This page collects calculated maximum atomic spin moment and gap between filled and empty levels for 12 point defects in crystals that contain yttrium. The calculations used PBEsol in VASP.

| crystal | crystal structure | defect | max. spin moment of an atom (μB) | gap between filled and empty levels (eV) |
|---|---|---|---|---|
| YAlO3 | R32 | Zr-doped, cell of 40 atoms | 0.48 | 0.433 |
| Y2SiGeO7 | Cm | Si vacancy, cell of 54 atoms | 0.94 | 0.265 |
| Y2TeO6 | R-3 | Y vacancy, cell of 35 atoms | 0.47 | 0.196 |
| Y2GaN3 | P3m1 | Y vacancy (site 2 of 2), cell of 23 atoms | 0.46 | 0.088 |
| LaYNb2O8 | C2 | Y-on-Nb antisite (site 1 of 2), cell of 24 atoms | 0.32 | 0.000 |
| YScTa2O8 | P2 | Ta vacancy (site 1 of 2), cell of 23 atoms | 0.66 | 0.000 |
| Cs2YAgCl6 | Fm-3m | Se-doped, cell of 30 atoms | 0.43 | 0.000 |
| Y2Si2O7 | C2/m | 25% Al | 0.28 | 0.000 |
| YSc3InN5 | Cm | Sc vacancy (site 1 of 3), cell of 29 atoms | 0.11 | 0.000 |
| La3YO6 | Pm | 16.7% F | 0.21 | 0.000 |
| YCuO2 | R-3m | Pb-doped, cell of 28 atoms | 0.19 | 0.000 |
| YGaO3 | R32 | Ga vacancy, cell of 39 atoms | 0.17 | 0.000 |

Crystals with a larger gap between filled and empty levels mostly have a larger maximum atomic spin moment as well. The Y vacancy in Y2GaN3 breaks the pattern when set beside the Ta vacancy in YScTa2O8. Its gap between filled and empty levels is larger (0.088 eV against 0.000 eV). Its maximum atomic spin moment, however, is smaller (0.46 μB against 0.66 μB). The Si vacancy in Y2SiGeO7 has the largest maximum atomic spin moment here (0.94 μB). The Sc vacancy in YSc3InN5 has the smallest (0.11 μB).